# Table of lattice parameter a and Debye temperature: crystals of space group P31m that contain nitrogen

Using MACE and MACE-MPA-0, the lattice parameter a and Debye temperature were calculated for 11 crystals of space group P31m that contain nitrogen. The results are tabulated below.

| crystal | a (Å) | elastic Debye temperature (K) |
|---|---|---|
| Al6As3P2N | 6.5594 | 397.60 |
| Ga6P5N | 6.5159 | 385.13 |
| Al6As3PN2 | 6.2529 | 406.89 |
| AlIn5N6 | 6.0754 | 410.75 |
| ScGa3In2N6 | 5.8312 | 425.42 |
| Al3B3Sb2PN3 | 5.7587 | 445.25 |
| Ga6PN5 | 5.7536 | 501.45 |
| Al5InN6 | 5.5415 | 727.95 |
| Mg3Si2GeN6 | 5.4869 | 535.65 |
| B6As2PN3 | 5.1112 | 724.20 |
| B6AsP2N3 | 5.0720 | 796.19 |

The lattice parameters a and Debye temperatures broadly run against each other: where the lattice parameter a is larger, the Debye temperature is mostly lower. One departure concerns Al6As3P2N and Ga6P5N. The lattice parameter a is 6.5594 Å for Al6As3P2N and 6.5159 Å for Ga6P5N, while the Debye temperature is 397.60 K and 385.13 K respectively, so the Debye temperature of Al6As3P2N is higher despite the larger lattice parameter a. Of the crystals in the table, 3 contain boron. Their mean Debye temperature is 655.21 K, while that of the rest is 473.86 K.